## Table of longitudinal speed of sound, transverse speed of sound, volume per atom and Young's modulus for crystals of three elements

With SevenNet-l3i5+D3(BJ) in SevenNet, we calculate the longitudinal speed of sound, transverse speed of sound, volume per atom and Young's modulus of 15 crystals of three elements and list them below.

| crystal | longitudinal speed of sound (km/s) | transverse speed of sound (km/s) | volume per atom (Å³) | Young's modulus (GPa) |
|---|---|---|---|---|
| ScAl5N6 (R3) | 9.6 | 5.3 | 10.944 | 238.3 |
| Cs3CdCl5 (I4/mcm) | 2.4 | 1.4 | 35.721 | 17.0 |
| Mg7Se2S5 (I-4m2) | 5.6 | 2.6 | 23.276 | 45.8 |
| Co4SiGe3 (R3) | 5.8 | 2.8 | 11.658 | 184.3 |
| ZnHgS2 (P3m1) | 3.8 | 1.7 | 22.607 | 49.9 |
| Al3In2P5 (R3m) | 5.8 | 3.1 | 22.103 | 88.3 |
| ScTaO4 (I-4m2) | 6.4 | 2.9 | 13.336 | 135.1 |
| YInN2 (C2/m) | 6.2 | 3.5 | 13.604 | 215.5 |
| Ti2GeO6 (C2) | 3.2 | 2.0 | 16.467 | 28.9 |
| HgCdSe2 (P6_3mc) | 3.1 | 1.3 | 29.229 | 30.8 |
| Rb3W2Cl9 (P6_3/mmc) | 2.4 | 1.2 | 26.718 | 16.8 |
| Ga2InP3 (P6_3mc) | 5.1 | 2.7 | 21.915 | 85.6 |
| Na3ZrF8 (Cmcm) | 4.2 | 2.2 | 15.643 | 35.8 |
| ScBiO4 (I-4) | 2.4 | 1.4 | 28.335 | 15.2 |
| Ga2InAs3 (P6_3mc) | 4.1 | 2.2 | 24.811 | 65.0 |

Crystals with a higher longitudinal speed of sound mostly have a smaller volume per atom. The tendency fails for Mg7Se2S5 against Ti2GeO6: the longitudinal speed of sound of Mg7Se2S5 is higher (5.6 km/s versus 3.2 km/s), and still its volume per atom is larger (23.276 Å³ versus 16.467 Å³). The volume per atom is largest for Cs3CdCl5 and smallest for ScAl5N6: 35.721 Å³ against 10.944 Å³.